# Titanium vacancies: outward shift of the neighbours, maximum shift of a host atom, defect formation energy and maximum gap near the Fermi level

The table lists the outward shift of the neighbours, maximum shift of a host atom, defect formation energy and maximum gap near the Fermi level of 8 titanium vacancies, calculated with r2SCAN in VASP 6.6.1.

```
crystal      crystal structure                                      defect  mean outward shift of neighbours (Å)  max. shift of a host atom (Å)  defect formation energy (eV)  max. gap near the Fermi level (eV)
HfTi4Pb5O15                 Cm  Ti vacancy (site 2 of 4), cell of 24 atoms                                 0.273                            1.3                          12.4                                 1.5
TiO2                    rutile                Ti vacancy, cell of 23 atoms                                 0.204                            0.6                          15.9                                 1.6
TiZn2O4                 P4_322                Ti vacancy, cell of 27 atoms                                 0.264                            0.4                          14.5                                 1.9
Ba2SrTi3O9                Amm2  Ti vacancy (site 2 of 2), cell of 29 atoms                                 0.167                            0.3                          15.6                                 1.8
TiCd2SnO6                   R3                Ti vacancy, cell of 39 atoms                                 0.249                            0.3                          16.0                                 1.8
HfTi2Si3C6                P31m                Ti vacancy, cell of 35 atoms                                -0.008                            0.2                           7.9                                 0.4
SrCaTi2O6                I-42m                Ti vacancy, cell of 39 atoms                                 0.087                            0.2                          16.5                                 2.0
Ti5SiN8                    I-4  Ti vacancy (site 1 of 2), cell of 27 atoms                                 0.100                            0.1                          11.3                                 0.9
```

Of all entries, the Ti vacancy in SrCaTi2O6 reaches the largest maximum gap near the Fermi level (2.0 eV), while the Ti vacancy in HfTi2Si3C6 stays at the smallest (0.4 eV). A higher defect formation energy tends to go with a larger maximum gap near the Fermi level. Compare the Ti vacancy in TiO2 with the Ti vacancy in TiZn2O4: the Ti vacancy in TiO2 has the higher defect formation energy (15.9 eV versus 14.5 eV) but the smaller maximum gap near the Fermi level (1.6 eV versus 1.9 eV).